### The net spin moment per atom and volume per atom of crystals of space group Amm2

Calculations with PBE in VASP 6.6.1 give the net spin moment per atom and volume per atom for each of the 9 crystals of space group Amm2 in the table.

```
crystal	net moment per atom (μB)	volume per atom (Å³)
FeIrP	0.69	12.83
BaCaRu2O6	0.37	12.63
Ni11SbAs2	0.00	11.78
Cr3NiB6	0.00	7.82
Sr4Mn3P5	0.00	22.68
Ca5Mn17Sn8	0.78	19.51
Ba2NbFeO6	0.43	13.87
ZrCoRe	0.00	15.72
Zr2ZnNi2Ge	0.14	15.44
```

The volume per atom ranges from 7.82 Å³ for Cr3NiB6 to 22.68 Å³ for Sr4Mn3P5. No clear connection between the net spin moment per atom and the volume per atom can be read from this table. Because PBE usually gives slightly larger volumes than measured, the densities here are likely slightly too low.